# Distance to the site's neighbours and change in volume per atom in a set of point defects in crystals that contain ruthenium

Each row is one of 21 point defects in crystals that contain ruthenium. The distance to the site's neighbours and change in volume per atom come from calculations with PET-OMat-S. The program was UPET.

| crystal | crystal structure | defect | mean distance to neighbours (Å) | change in volume (%) |
|---|---|---|---|---|
| RuSbAs | Pmn2_1 | Pb-doped, −1% biaxial strain in the (010) plane, cell of 24 atoms | 2.73 | 1.40 |
| Al2CoRu | I4/mmm | 25% Pt | 2.60 | 0.76 |
| Ti2RuRe | Heusler | W-doped, cell of 32 atoms | 2.71 | 0.35 |
| Al2NiRu | P4mm | 16.7% Sn | 2.87 | 4.70 |
| RuTe2 | Pnnm | Bi-doped, cell of 24 atoms | 3.01 | 6.53 |
| TaAlRu2 | P4/mmm | Sn-doped, cell of 32 atoms | 2.72 | 1.44 |
| Ru4Si3Ge | R3 | Co-doped, cell of 32 atoms | 2.69 | -0.92 |
| Co3Ru2Si5 | P4/mmm | Ir-doped, cell of 40 atoms | 2.67 | 1.29 |
| Ga3Ru | P4_2/mnm | 4.17% Pb | 2.68 | 1.66 |
| Cu2Ru3Mo | P-6m2 | 8.33% Au | 2.74 | 1.13 |
| Al6Co3NiRu2 | Pmmm | Ge-doped, cell of 24 atoms | 2.69 | 0.21 |
| RuO2 | rutile | 25% Cd | 2.21 | 7.77 |
| TiNbRu2 | Heusler | 25% Mo | 2.76 | 0.20 |
| Ba2LaRuO6 | P-1 | F-doped, cell of 40 atoms | 2.17 | 0.55 |
| NiRuSi2 | P2_1 | 25% Ir | 2.67 | 0.47 |
| Al3Ru2 | I4/mmm | Pb-doped, cell of 25 atoms | 2.89 | 3.25 |
| Ti2AlRu | P4/mmm | 12.5% Ga | 2.90 | -0.12 |
| TiRuTe | half-Heusler | Sb-doped, cell of 24 atoms | 2.67 | 0.07 |
| PtRu | P4/mmm | Mo-doped, −1.6% biaxial strain in the (001) plane, cell of 32 atoms | 2.72 | 0.42 |
| RuMo | WC type | Cr-doped, cell of 36 atoms | 2.71 | -0.67 |
| Al4CoNiRu2 | Cmmm | 12.5% Ir | 2.73 | 0.01 |

Of all the crystals here, Bi-doped RuTe2 has the largest distance to the site's neighbours: 3.01 Å. At the other end sits F-doped Ba2LaRuO6, with 2.17 Å. The distance to the site's neighbours says little about the change in volume per atom here. The two do not follow each other in any clear way. Al2NiRu with 16.7% Sn has a distance to the site's neighbours of 2.87 Å, and Ti2AlRu with 12.5% Ga one of 2.90 Å. That is nearly the same. Yet the change in volume per atom is 4.70 % for Al2NiRu with 16.7% Sn and -0.12 % for Ti2AlRu with 12.5% Ga.